For 10 point defects in crystals that contain tantalum, the change in volume per atom, distance to the site's neighbours and density of states near the Fermi level were calculated with r2SCAN, using the unnamed plane-wave code, and the results are collected in the following table.

| crystal | crystal structure | defect | change in volume (%) | mean distance to neighbours (Å) | DOS within 0.4 eV of the Fermi level (states/eV per atom) |
|---|---|---|---|---|---|
| Ta2NbN3 | P3 | Mo-doped, cell of 36 atoms | -0.3 | 2.023 | 0.151 |
| Ta2Ni | I4/mcm | Co-doped, cell of 24 atoms | -0.1 | 2.574 | 0.840 |
| Ta3Au | Pm-3n | Ag-doped, cell of 32 atoms | 0.0 | 2.906 | 1.071 |
| TaMoN2 | P-6 | W-doped, cell of 36 atoms | 0.0 | 2.117 | 0.495 |
| TaSi4C5 | P3m1 | Ga-doped, cell of 70 atoms | 0.5 | 2.035 | 0.178 |
| TaW3Si7Ge | Cm | 16.7% Ti | 0.5 | 2.634 | 0.224 |
| TaSiC2 | R3m | Ga-doped, cell of 64 atoms | 0.6 | 2.074 | 0.313 |
| Ta3B4 | Immm | N-doped, cell of 35 atoms | 0.8 | 2.057 | 0.258 |
| TiTaSi4 | Amm2 | Sc-doped, cell of 30 atoms | 1.4 | 2.698 | 0.353 |
| TaC | rock salt | Ge-doped, cell of 54 atoms | 2.1 | 2.440 | 0.301 |

The density of states near the Fermi level ranges from 0.151 states/eV per atom for Mo-doped Ta2NbN3 to 1.071 states/eV per atom for Ag-doped Ta3Au. A tendency can be seen in the table: a higher density of states near the Fermi level mostly comes with a larger distance to the site's neighbours. W-doped TaMoN2 and TaW3Si7Ge with 16.7% Ti form an exception: with density of states near the Fermi level values of 0.495 states/eV per atom and 0.224 states/eV per atom, the distance to the site's neighbours of W-doped TaMoN2 (2.117 Å) is smaller than that of TaW3Si7Ge with 16.7% Ti (2.634 Å). The tendency is also not followed by Co-doped Ta2Ni and Sc-doped TiTaSi4. In this pair it is Co-doped Ta2Ni that has the higher density of states near the Fermi level, at 0.840 states/eV per atom compared with 0.353 states/eV per atom for Sc-doped TiTaSi4. Its distance to the site's neighbours, however, is smaller, amounting to 2.574 Å as against 2.698 Å.